The following table gives calculated change in volume per atom, substitution energy and distance to the site's neighbours for 17 antimony-doped crystals. The calculations used PBE+D3(BJ) as implemented in VASP 6.6.1.

| crystal | crystal structure | defect | change in volume (%) | substitution energy (eV) | mean distance to neighbours (Å) |
|---|---|---|---|---|---|
| VW2MoS8 | Pmm2 | Sb-doped, cell of 24 atoms | 4.04 | 5.340 | 2.544 |
| WMo3S8 | Imm2 | Sb-doped, cell of 24 atoms | 3.64 | 5.455 | 2.528 |
| MoSeS | P3m1 | Sb-doped, cell of 36 atoms | 1.95 | 4.731 | 2.709 |
| W2SeS3 | P-6m2 | Sb-doped, cell of 36 atoms | 1.46 | 2.790 | 2.762 |
| Ta2PdS6 | C2/m | Sb-doped, cell of 27 atoms | 1.25 | 1.984 | 2.942 |
| Pt3Te2Se3S | P3m1 | Sb-doped, cell of 36 atoms | 0.69 | 0.051 | 2.652 |
| Hf3Se2S4 | P-3m1 | Sb-doped, cell of 36 atoms | 0.43 | 2.422 | 2.934 |
| Mo4Se3S5 | P3m1 | Sb-doped, cell of 36 atoms | 0.42 | 2.299 | 2.776 |
| NbWSe4 | Pmma | Sb-doped, cell of 24 atoms | 0.34 | 1.778 | 2.816 |
| PtSn3Se8 | P2/m | Sb-doped, cell of 24 atoms | 0.18 | 0.725 | 2.776 |
| ZrHf2SeS5 | P3m1 | Sb-doped, cell of 36 atoms | 0.12 | 2.356 | 2.945 |
| ReMoTeS3 | P3m1 | Sb-doped, cell of 24 atoms | 0.05 | -0.191 | 2.797 |
| ReMoTe2S2 | P3m1 | Sb-doped, cell of 24 atoms | -0.15 | -0.311 | 2.801 |
| IrTe2 | CdI2 type | Sb-doped, cell of 27 atoms | -0.20 | 0.370 | 2.667 |
| Te | P3_121 | Sb-doped, cell of 27 atoms | -0.49 | -0.039 | 2.926 |
| Bi4Se3 | R-3m | Sb-doped, cell of 28 atoms | -0.59 | 0.350 | 2.935 |
| Ga4TeSe3 | P3m1 | Sb-doped, cell of 32 atoms | -0.84 | 1.064 | 2.659 |

Sb-doped WMo3S8 shows the highest substitution energy in the table (5.455 eV), while Sb-doped ReMoTe2S2 shows the lowest substitution energy (-0.311 eV). The substitution energy and the change in volume per atom tend to rise together in this table. Take Sb-doped ZrHf2SeS5 and Sb-doped Pt3Te2Se3S. The substitution energy of Sb-doped ZrHf2SeS5 is higher, 2.356 eV against 0.051 eV, but its change in volume per atom, 0.12 %, is smaller than that of Sb-doped Pt3Te2Se3S, 0.69 %. Averaged over the 4 crystals that contain tungsten, the substitution energy is 3.841 eV, compared with 1.216 eV for the remaining entries. Defect energies are stated for neutral defects, with atoms exchanged against the pure elements.